The table below lists the mean nearest-neighbour distance, surface energy and electron affinity of 14 films that contain carbon, as calculated with PBE in the unnamed plane-wave code.

```
crystal            crystal structure    film  mean nearest-neighbour distance (Å)  surface energy (J/m²)  electron affinity (eV)
PtSi2SnC2(010)                  Imm2   9.7 Å                               1.9865                    1.3                    4.81
In2CO(11-20)                     R3m   7.4 Å                               2.1499                    0.9                    4.70
HgSnCO(11-20)                    R3m   7.2 Å                               2.0388                    0.9                    4.67
SiGe2Sn3C6(010)                   Cm  15.3 Å                               1.9824                    1.8                    4.49
SiGe6C(11-20)                   P3m1   9.6 Å                               2.2645                    0.6                    4.39
Si3GeSn2C4(11-20)               P3m1   6.9 Å                               1.9845                    1.1                    4.37
SiGe2Pb3C6(10-10)               P31m   5.2 Å                               1.8851                    0.7                    4.35
Al2CS(11-20)                     R3m   5.2 Å                               2.0047                    1.3                    4.33
Ge2Sn2C(010)                      Cm   7.9 Å                               2.3015                    0.4                    4.17
Ge2Sn3C(11-20)                  P3m1   8.3 Å                               2.4308                    0.5                    4.16
GePb4C3(11-20)                  P3m1   9.8 Å                               2.3246                    0.5                    4.11
Si2GeC(110)                   Pmc2_1  12.0 Å                               2.0008                    0.6                    4.08
CO2(001)                    P4_12_12   4.2 Å                               1.2966                   −0.8                    3.81
Sc2SeC(11-20)                    R3m   9.5 Å                               2.2145                    0.6                    2.99
```

A tendency is apparent: where the electron affinity is larger, the surface energy is usually higher as well. This does not hold for Ge2Sn2C(010) and Sc2SeC(11-20). The electron affinity is 4.17 eV for Ge2Sn2C(010) and 2.99 eV for Sc2SeC(11-20), whereas the surface energy is 0.4 J/m² for Ge2Sn2C(010) and 0.6 J/m² for Sc2SeC(11-20), so that the surface energy of Ge2Sn2C(010) is lower. A second exception is given by In2CO(11-20) and Al2CS(11-20). Of the two, the larger electron affinity belongs to In2CO(11-20) (4.70 eV, against 4.33 eV for Al2CS(11-20)), while its surface energy of 0.9 J/m² is nonetheless lower than the 1.3 J/m² of Al2CS(11-20).